## Work function, mean nearest-neighbour distance, density of states near the Fermi level and surface energy of films with (10-10) faces

We ran PBE calculations in GPAW for 11 films with (10-10) faces. The table shows the resulting work function, mean nearest-neighbour distance, density of states near the Fermi level and surface energy.

```
crystal         crystal structure    film  work function (eV)  mean nearest-neighbour distance (Å)  DOS within 0.2 eV of the Fermi level (states/eV per atom)  surface energy (J/m²)
RbC8(10-10)                P6/mmm  17.2 Å               2.818                               1.6153                                                      0.368                    2.3
TiVC2(10-10)                 R-3m   3.5 Å               3.788                               1.9867                                                      0.426                    2.8
NbVC2(10-10)                 R-3m   3.6 Å               3.847                               2.0361                                                      0.583                    2.6
HfTi2C3(10-10)              P-3m1   8.2 Å               4.036                               2.0828                                                      0.612                    4.0
TiWN2(10-10)                P-3m1   7.4 Å               4.280                               2.0857                                                      0.538                    2.1
Zr2CN(10-10)                 R-3m   3.8 Å               2.566                               2.1401                                                      0.421                    2.5
ZrN(10-10)              NiAs type   5.5 Å               3.840                               2.2041                                                      0.257                    1.4
CoGe2(10-10)            CdI2 type  10.5 Å               4.351                               2.3485                                                      0.751                    0.5
Fe2Si(10-10)                P-3m1  13.6 Å               4.616                               2.3739                                                      0.664                    2.1
GaAg2(10-10)                P-62m  20.3 Å               4.447                               2.7523                                                      0.345                    0.8
K(10-10)                 P6_3/mmc  16.3 Å               2.403                               4.6335                                                      0.814                    0.1
```

Crystals with a higher surface energy mostly have a smaller mean nearest-neighbour distance. HfTi2C3(10-10) and RbC8(10-10) go against this tendency. HfTi2C3(10-10) has the higher surface energy (4.0 J/m² against 2.3 J/m²), but its mean nearest-neighbour distance is larger (2.0828 Å against 1.6153 Å). The mean nearest-neighbour distance ranges from 1.6153 Å for RbC8(10-10) to 4.6335 Å for K(10-10).